## Maximum atomic spin moment and density across crystals that contain sulfur

What follows are the calculated maximum atomic spin moment and density of 6 crystals that contain sulfur. The method was PBE, and the program was SIESTA 5.4.2.

| crystal | structure | max. spin moment of an atom (μB) | density (g/cm³) |
|---|---|---|---|
| Mg2Mn4SeS5 | P3m1 | 4.6 | 3.020 |
| Cs4MnCoS4 | I222 | 4.4 | 3.999 |
| ZnCr4FeS8 | F-43m | 3.3 | 3.837 |
| CaCoSO | Pmmm | 1.8 | 3.708 |
| CdNiS2 | R3m | 0.9 | 4.676 |
| CoS2 | Pa-3 | 0.9 | 4.936 |

Of all the crystals here, CoS2 has the highest density, at 4.936 g/cm³. Mg2Mn4SeS5 has the lowest, at 3.020 g/cm³. Crystals with a larger maximum atomic spin moment tend to have a lower density. Compare Cs4MnCoS4 with CaCoSO. The maximum atomic spin moment is 4.4 μB for Cs4MnCoS4 and 1.8 μB for CaCoSO. The density is 3.999 g/cm³ for Cs4MnCoS4 and 3.708 g/cm³ for CaCoSO. So Cs4MnCoS4 has the larger maximum atomic spin moment but the higher density.